For 11 crystals of space group P6_3/mmc, the table gives the Young's modulus and density of states near the Fermi level as calculated with PBEsol. The calculations were run in the unnamed code. The mean atomic mass column does not come from the calculations but from the chemical formula.

```json
[
  {"crystal": "NaIn2", "mean atomic mass (u)": 84.21, "Young's modulus (GPa)": 30.80, "DOS within 0.2 eV of the Fermi level (states/eV per atom)": 0.3},
  {"crystal": "Li2AuP", "mean atomic mass (u)": 60.46, "Young's modulus (GPa)": 83.87, "DOS within 0.2 eV of the Fermi level (states/eV per atom)": 0.1},
  {"crystal": "MnPtGe", "mean atomic mass (u)": 107.55, "Young's modulus (GPa)": 106.50, "DOS within 0.2 eV of the Fermi level (states/eV per atom)": 0.6},
  {"crystal": "YMgGe", "mean atomic mass (u)": 61.95, "Young's modulus (GPa)": 114.03, "DOS within 0.2 eV of the Fermi level (states/eV per atom)": 0.5},
  {"crystal": "Al2Re", "mean atomic mass (u)": 80.06, "Young's modulus (GPa)": 136.64, "DOS within 0.2 eV of the Fermi level (states/eV per atom)": 0.3},
  {"crystal": "Ti2AlB", "mean atomic mass (u)": 33.38, "Young's modulus (GPa)": 185.92, "DOS within 0.2 eV of the Fermi level (states/eV per atom)": 0.7},
  {"crystal": "TiC", "mean atomic mass (u)": 29.94, "Young's modulus (GPa)": 213.85, "DOS within 0.2 eV of the Fermi level (states/eV per atom)": 0.1},
  {"crystal": "Zr2RuC", "mean atomic mass (u)": 73.88, "Young's modulus (GPa)": 214.58, "DOS within 0.2 eV of the Fermi level (states/eV per atom)": 0.7},
  {"crystal": "Nb2SnC", "mean atomic mass (u)": 79.13, "Young's modulus (GPa)": 234.71, "DOS within 0.2 eV of the Fermi level (states/eV per atom)": 0.4},
  {"crystal": "Hf2GaC", "mean atomic mass (u)": 109.68, "Young's modulus (GPa)": 260.63, "DOS within 0.2 eV of the Fermi level (states/eV per atom)": 0.3},
  {"crystal": "ZrHfN2", "mean atomic mass (u)": 74.43, "Young's modulus (GPa)": 459.96, "DOS within 0.2 eV of the Fermi level (states/eV per atom)": 0.1}
]
```

I don't see a clear connection between the density of states near the Fermi level and the Young's modulus in these results.